**Table of outward shift of the neighbours and maximum shift of a host atom for point defects in crystals that contain lithium**

I calculated the outward shift of the neighbours and maximum shift of a host atom of 15 point defects in crystals that contain lithium with PBE in VASP, and the table below lists the results.

```
crystal,crystal structure,defect,mean outward shift of neighbours (Å),max. shift of a host atom (Å)
Li2ZrTeO6,R3,"Zr vacancy, cell of 39 atoms",0.09,2.44
Li3SbTe4,P-43m,"Sb vacancy, cell of 31 atoms",-0.65,2.43
Li2IrReO6,R-3,"Re vacancy, cell of 39 atoms",0.18,0.85
Li2NbMn3O8,C2/m,"O vacancy (next to 1 Li and 3 Mn), cell of 27 atoms",0.22,0.68
Li2ZnCdP2,R3m,"Zn vacancy, cell of 23 atoms",0.09,0.26
Li4Cd2SnPb,R-3m,"Li vacancy (14-fold site), cell of 31 atoms",-0.05,0.24
Li5Sn2,R-3m,"Li vacancy (next to 5 Li and 3 Sn), cell of 27 atoms",-0.15,0.23
Li3PO4,Pmn2_1,"O vacancy (site 1 of 3), cell of 31 atoms",-0.15,0.17
LiCdAg2,Heusler,"Li-on-Cd antisite, cell of 32 atoms",-0.12,0.12
NaLiAg6,C2/m,"Na vacancy, cell of 31 atoms",-0.07,0.10
LiF,I4/mmm,"Li vacancy, +0.5% biaxial strain in the (001) plane, cell of 31 atoms",0.10,0.10
LiHgP,R3m,"Li vacancy, +3% biaxial strain in the (111) plane, cell of 23 atoms",0.03,0.10
NaLiTa2O4,P-3m1,"Na-on-Ta antisite, −0.8% biaxial strain in the (0001) plane, cell of 32 atoms",0.05,0.09
LiPt,CsCl type,"Li vacancy, cell of 31 atoms",-0.07,0.07
LiCu3,I4/mmm,"Li vacancy, cell of 31 atoms",-0.04,0.04
```

The Zr vacancy in Li2ZrTeO6 has the largest maximum shift of a host atom in the table, 2.44 Å, and the Li vacancy in LiCu3 the smallest, 0.04 Å. The outward shift of the neighbours and the maximum shift of a host atom appear unrelated here.